The following table covers 19 single layers and gives their work function and mean nearest-neighbour distance as calculated with r2SCAN in VASP.

| crystal | work function (eV) | mean nearest-neighbour distance (Å) |
|---|---|---|
| ReTeSe | 4.20 | 2.599 |
| Re2MoS6 | 4.19 | 2.389 |
| ZrNbTe2S2 | 4.88 | 2.615 |
| Hf3TaSe8 | 4.97 | 2.632 |
| CuCl2 | 6.62 | 2.279 |
| HfSn3Te4S4 | 5.47 | 2.695 |
| YCl | 4.61 | 2.772 |
| MgC12 | 3.37 | 1.504 |
| Si | 4.68 | 2.240 |
| NiO | 4.83 | 1.910 |
| VCl3 | 6.41 | 2.380 |
| Ti2PTe2 | 5.02 | 2.605 |
| NbSnTe4 | 5.21 | 2.840 |
| PtSe | 5.16 | 2.440 |
| HfSnSe4 | 6.17 | 2.683 |
| HfSn2Te6 | 5.47 | 2.915 |
| WMoTe4 | 4.66 | 2.723 |
| VSe2 | 5.34 | 2.498 |
| In2O | 4.38 | 2.419 |

CuCl2 tops the table in work function with 6.62 eV. MgC12 sits at the bottom with 3.37 eV. Across the table, the work function and the mean nearest-neighbour distance vary without a clear connection.

The 3 crystals that contain chlorine have a mean work function of 5.88 eV, the others 4.88 eV. The work function hardly separates ZrNbTe2S2 (4.88 eV) from NiO (4.83 eV), while the mean nearest-neighbour distance does: 2.615 Å against 1.910 Å.